Below are electron–phonon coupling constant, electron mean free path at 300 K and shear modulus for 11 crystals that contain niobium. They come from calculations with PBEsol, carried out in the unnamed plane-wave code.

| crystal | electron–phonon coupling λ | electron mean free path at 300 K (nm) | shear modulus (GPa) |
|---|---|---|---|
| Ta2NbCN2 (Pm) | 0.3 | 9.1 | 172 |
| TiTaNbC3 (Imm2) | 0.6 | 5.9 | 219 |
| NbMoSi4 (C2/m) | 0.2 | 11.3 | 156 |
| NbW2Si6 (C222) | 0.3 | 8.8 | 163 |
| NbCo2Rh (P4/mmm) | 0.2 | 10.1 | 150 |
| NbW2CN2 (P3m1) | 0.5 | 6.3 | 222 |
| HfNb3CN3 (Pm-3m) | 1.8 | 1.8 | 170 |
| NbMo2 (I4/mmm) | 0.3 | 17.9 | 105 |
| Zr2HfNbN4 (P-6m2) | 0.5 | 4.8 | 162 |
| TaNb2W5 (I4/mmm) | 0.2 | 22.8 | 112 |
| NbZn2 (cubic Laves) | 0.2 | 8.9 | 97 |

The shear modulus is highest for NbW2CN2, with 222 GPa, and lowest for NbZn2, with 97 GPa. On the whole, the shear modulus rises with the electron–phonon coupling constant: where the electron–phonon coupling constant is larger, the shear modulus is mostly higher too. Compare NbMo2 and NbMoSi4: electron–phonon coupling constant 0.3 and 0.2, shear modulus 105 GPa and 156 GPa. Here the crystal with the larger electron–phonon coupling constant has the lower shear modulus, against the trend.